**Computed band gaps of selected crystals that contain indium**

Listed here are 9 crystals that contain indium with their band gaps. The values were calculated with r2SCAN, using VASP. Structural relaxation had been carried out earlier with PBE+D3(BJ). The mean atomic mass is not a calculated result but follows directly from the formula.

\begin{tabular}{lrrr}
\hline
crystal & structure & band gap (eV) & mean atomic mass (u) \\
\hline
InB5N6 & P-62m & 3.658 & 21.08 \\
GaInS2 & P3m1 & 1.375 & 62.17 \\
GaInS2 & P-3m1 & 1.329 & 62.17 \\
In2S3 & P-3m1 & 0.823 & 65.16 \\
In4Te4SeS & C2/m & 0.000 & 108.07 \\
In6Te4SeS & Cm & 0.684 & 109.20 \\
InCuI4 & P-3m1 & 0.000 & 114.33 \\
GaIn3Te4 & Cm & 0.311 & 115.57 \\
TaInGe2Te8 & Cm & 0.000 & 121.82 \\
\hline
\end{tabular}

As a rule, though not without exceptions, the crystals whose band gap is larger have the lower mean atomic mass. One exception is GaIn3Te4: its band gap of 0.311 eV is larger than the 0.000 eV of In4Te4SeS, but its mean atomic mass, 115.57 u, is higher than that of In4Te4SeS, 108.07 u. Splitting the table gives a mean band gap of 0.249 eV for the 4 crystals that contain tellurium and of 1.437 eV for all others.